Maximum shift of a host atom and defect formation energy of tungsten vacancies in crystals that contain selenium

The table lists the maximum shift of a host atom and defect formation energy of 6 tungsten vacancies in crystals that contain selenium, calculated with r2SCAN+rVV10 in VASP.

```
crystal    crystal structure                                              defect  max. shift of a host atom (Å)  defect formation energy (eV)
NbW2MoSe8               Pmm2           W vacancy (site 2 of 2), cell of 23 atoms                           0.07                           5.1
WSeS                   P-6m2          W vacancy (next to 6 Se), cell of 23 atoms                           0.09                           5.0
W2Te2SeS                P3m1  W vacancy (next to 3 S and 3 Se), cell of 23 atoms                           0.14                           5.0
W2TeSe3                 P3m1           W vacancy (site 3 of 4), cell of 35 atoms                           0.18                           3.5
W4TeSe7                 P3m1           W vacancy (site 3 of 4), cell of 35 atoms                           0.06                           5.1
NbW3Se8                 Pmm2           W vacancy (site 3 of 3), cell of 23 atoms                           0.16                           3.7
```

In general, where the defect formation energy is higher, the maximum shift of a host atom is smaller.